Calculated values (vdW-DF-cx, Quantum ESPRESSO) of the minimum direct gaps for 9 crystals that contain lead follow. The geometries come from a prior relaxation with rev-vdW-DF2. The mean atomic mass column follows directly from each formula.

| crystal | structure | mean atomic mass (u) | minimum direct gap (eV) |
|---|---|---|---|
| Pb4TeSe2S | Pm | 143.3 | 0.29 |
| PbBi2Sb2Te7 | P3m1 | 146.8 | 0.21 |
| PbBr2 | P6_3mc | 122.3 | 2.48 |
| CdPb5S6 | Cmm2 | 111.7 | 0.61 |
| PbIBr | R3m | 138.0 | 2.38 |
| PbI2 | P6_3mc | 153.7 | 2.17 |
| PbO | P4/nmm | 111.6 | 2.18 |
| PbCl2 | P6_3mc | 92.7 | 3.08 |
| PbBi4Te7 | P-3m1 | 161.4 | 0.36 |

The largest minimum direct gap in the table belongs to PbCl2 (3.08 eV), the smallest to PbBi2Sb2Te7 (0.21 eV). As a rule, a higher mean atomic mass goes with a smaller minimum direct gap, though not in every case. PbBr2 and PbO do not fit. The mean atomic mass is higher for PbBr2 (122.3 u against 111.6 u), while the minimum direct gap of PbBr2 is larger (2.48 eV against 2.18 eV). PbIBr and CdPb5S6 also break the trend. PbIBr has the higher mean atomic mass, 138.0 u against 111.7 u, yet its minimum direct gap is larger than that of CdPb5S6, 2.38 eV against 0.61 eV. For the 3 crystals that contain tellurium, the mean minimum direct gap is 0.29 eV, against 2.15 eV for the others. CdPb5S6 (mean atomic mass 111.7 u) and PbO (mean atomic mass 111.6 u) are close in mean atomic mass but differ clearly in minimum direct gap, 0.61 eV against 2.18 eV. Going down the group, each step lowers the minimum direct gap: PbCl2 3.08 eV, PbBr2 2.48 eV, PbI2 2.17 eV.